## Calculated ionisation energy, electron affinity, band gap and surface energy for films that contain potassium

For 7 films that contain potassium, the ionisation energy, electron affinity, band gap and surface energy were calculated at the PBEsol level using Quantum ESPRESSO. The results are collected in the following table.

```
crystal        crystal structure    film  ionisation energy (eV)  electron affinity (eV)  band gap (eV)  surface energy (J/m²)
CsKSiF6(110)               F-43m   6.1 Å                     7.8                     1.2           6.64                  0.112
KClO3(010)                P2_1/m  11.2 Å                     6.8                     1.7           5.09                  0.182
K4NaCl5(010)                Immm  12.3 Å                     6.2                     1.3           4.94                  0.124
KCSN(010)                   Pbcm   6.6 Å                     6.2                     1.8           4.32                  0.163
K4TeSe(11-20)               R-3m   8.3 Å                     3.8                     2.1           1.72                  0.243
K2HgO2(100)               I4/mmm   5.8 Å                     3.1                     2.5           0.58                  0.500
KCu3S2(100)                 C2/m  19.8 Å                     3.4                     3.2           0.29                  0.525
```

The surface energy and the electron affinity tend to rise together: where the surface energy is higher, the electron affinity is usually larger too. The trend does not hold for every pair. KClO3(010) has the higher surface energy (0.182 J/m² against 0.163 J/m²), yet its electron affinity is smaller than that of KCSN(010) (1.7 eV against 1.8 eV). Of all entries, KCu3S2(100) has the highest surface energy (0.525 J/m²) and CsKSiF6(110) the lowest (0.112 J/m²).